Using SIESTA at the PBE level, we computed the formation energy and maximum atomic spin moment of 8 crystals of three elements. The table collects these results. Unlike the other values, the mean atomic mass needs no calculation beyond the formula.

| crystal | formation energy (eV/atom) | max. spin moment of an atom (μB) | mean atomic mass (u) |
|---|---|---|---|
| Zr2FeCo3 (R-3m) | −0.3158 | 1.98 | 69.2 |
| Hf2TiS6 (Immm) | −1.1978 | 0.34 | 66.4 |
| VIrO3 (R3c) | −1.3579 | 1.75 | 58.2 |
| MnCoNi2 (F-43m) | 0.0356 | 3.16 | 57.8 |
| Mn6FeNi7 (P4/mmm) | −0.0628 | 3.66 | 56.9 |
| CoSnO2 (Pmmm) | −0.6318 | 2.23 | 52.4 |
| ZnCuO2 (P-4m2) | −0.9098 | 0.49 | 40.2 |
| CoNiO3 (R3c) | −0.9317 | 0.78 | 33.1 |

- Crystals with a higher formation energy mostly have a larger maximum atomic spin moment as well, although this is a tendency rather than a strict rule.
- A counterexample is found in ZnCuO2 and VIrO3: −0.9098 eV/atom against −1.3579 eV/atom in formation energy, so ZnCuO2 has the higher formation energy, but 0.49 μB against 1.75 μB in maximum atomic spin moment, so its maximum atomic spin moment is smaller.
- No crystal in the table exceeds Mn6FeNi7 in maximum atomic spin moment (3.66 μB), and none falls below Hf2TiS6 (0.34 μB).